Computed data for crystals that contain zirconium: bulk modulus and maximum zone-centre phonon frequency without LO shift

Listed below are the bulk modulus and maximum zone-centre phonon frequency without LO shift of 8 crystals that contain zirconium. All values were calculated with HSE06 in the unnamed plane-wave code.

```
crystal	structure	bulk modulus (GPa)	max. phonon at Γ, no LO shift (cm⁻¹)
Zr3VC4	Cmmm	254	757.66
MgZrN2	P3m1	181	683.38
ZrTaN2	Pmma	315	674.68
ZrCuN2	P3m1	185	630.17
Zr3HfCN3	Pm-3m	270	562.27
Zr3Al3Cu2Pt	P-62m	140	352.35
Zr3Al3Cu2Pd	P-62m	134	339.01
ZrSn2	Cmcm	92	200.43
```

The maximum zone-centre phonon frequency without LO shift is highest for Zr3VC4 (757.66 cm⁻¹) and lowest for ZrSn2 (200.43 cm⁻¹). The crystals with a higher maximum zone-centre phonon frequency without LO shift mostly also have a higher bulk modulus. Compared with Zr3HfCN3, MgZrN2 has the higher maximum zone-centre phonon frequency without LO shift (683.38 cm⁻¹ against 562.27 cm⁻¹), yet its bulk modulus is lower, at 181 GPa against 270 GPa.

Whether every crystal listed can be synthesized is not established by these calculations. Some are known only on paper.